The table below lists density of states near the Fermi level, distance to the site's neighbours and change in volume per atom for 9 tin-doped crystals, calculated with PBE in the unnamed plane-wave code.

```
crystal,crystal structure,defect,DOS within 0.4 eV of the Fermi level (states/eV per atom),mean distance to neighbours (Å),change in volume (%)
Tl,hcp,"Sn-doped, −1% biaxial strain in the (0001) plane, cell of 36 atoms",0.46,3.502,-0.255
TaNbC,P2/m,"Sn-doped, cell of 24 atoms",0.38,2.506,1.129
Hf2TiVN4,P2/m,"Sn-doped, cell of 32 atoms",0.39,2.214,2.518
GaInSbP,P3m1,"Sn-doped, +2% biaxial strain in the (0001) plane, cell of 36 atoms",0.21,2.798,0.167
In2Te2S,Cm,"Sn-doped, cell of 30 atoms",0.19,2.849,0.191
LuGa5Co,P4/mmm,"Sn-doped, cell of 28 atoms",0.36,2.607,1.912
FeReAs,P-62m,"Sn-doped, cell of 27 atoms",0.88,2.417,2.103
In,hcp,"Sn-doped, cell of 36 atoms",0.47,3.385,0.109
AlPt,P2_13,"Sn-doped, cell of 32 atoms",0.14,2.728,1.806
```

The largest change in volume per atom in the table belongs to Sn-doped Hf2TiVN4 (2.518 %), the smallest to Sn-doped Tl (-0.255 %). As distance to the site's neighbours goes up, change in volume per atom mostly goes down: entries with a larger distance to the site's neighbours usually show a smaller change in volume per atom. Sn-doped In2Te2S goes against this: its distance to the site's neighbours is larger than that of Sn-doped GaInSbP (2.849 Å against 2.798 Å), yet its change in volume per atom is larger (0.191 % against 0.167 %).